### A comparison of distance to the site's neighbours and change in volume per atom among point defects in crystals that contain sulfur

This section collects the distance to the site's neighbours and change in volume per atom of 10 point defects in crystals that contain sulfur. Every value was obtained from SevenNet-l3i5 calculations carried out in SevenNet.

| crystal | crystal structure | defect | mean distance to neighbours (Å) | change in volume (%) |
|---|---|---|---|---|
| ZnCd5Se5S | Cm | 10% Au | 2.631 | −0.971 |
| Cd2SeS | P-4m2 | As-doped, cell of 24 atoms | 2.614 | 0.437 |
| BeAg2SiS4 | I-4 | Sn-doped, cell of 40 atoms | 2.437 | 2.243 |
| TaInS2 | P-6m2 | P-doped, cell of 36 atoms | 2.483 | 0.257 |
| ZnS | P6_3mc | Mg-doped, cell of 36 atoms | 2.442 | 0.743 |
| SnS | Pnma | Mo-doped, cell of 32 atoms | 2.411 | 0.537 |
| Ga2TeS2 | I4_1md | I-doped, cell of 30 atoms | 2.697 | 0.787 |
| CrCuS2 | R3m | Pd-doped, cell of 28 atoms | 2.426 | 0.555 |
| Na3AuS2 | R-3c | 25% As | 2.439 | 5.441 |
| Sr2SnS4 | Ama2 | Ga-doped, cell of 28 atoms | 2.323 | −1.456 |

Here the change in volume per atom varies without any evident dependence on the distance to the site's neighbours. For Pd-doped CrCuS2 and Na3AuS2 with 25% As, the distance to the site's neighbours takes almost the same value (2.426 Å and 2.439 Å), whereas the change in volume per atom clearly does not (0.555 % and 5.441 %). Of the crystals listed, Na3AuS2 with 25% As has the largest change in volume per atom (5.441 %), while the smallest change in volume per atom belongs to Ga-doped Sr2SnS4 (−1.456 %).